Table of band gaps for crystals of space group R-3 that contain oxygen

This table gives the band gaps for 12 crystals of space group R-3 that contain oxygen. The values come from calculations with PBE+U, done in GPAW 26.7.0. These calculations start from structures relaxed with PBEsol. Unlike the other columns, the mean atomic mass comes from the formula alone.

| crystal | band gap (eV) | mean atomic mass (u) |
|---|---|---|
| Li8VO6 | 0.000 | 13.50 |
| Li2TaNbO6 | 2.891 | 38.37 |
| MnCoO3 | 1.060 | 32.37 |
| La2AlFeO6 | 2.414 | 45.66 |
| Li2TaVO6 | 1.736 | 34.18 |
| La2AlRuO6 | 0.000 | 50.19 |
| Li8PbO6 | 2.631 | 23.91 |
| CoNiO3 | 0.734 | 33.12 |
| Li8HfO6 | 5.521 | 22.00 |
| MnSnO3 | 0.827 | 44.33 |
| Li8WO6 | 0.000 | 22.36 |
| La2MnFeO6 | 0.000 | 48.46 |

The data give no clear trend between the band gap and the mean atomic mass.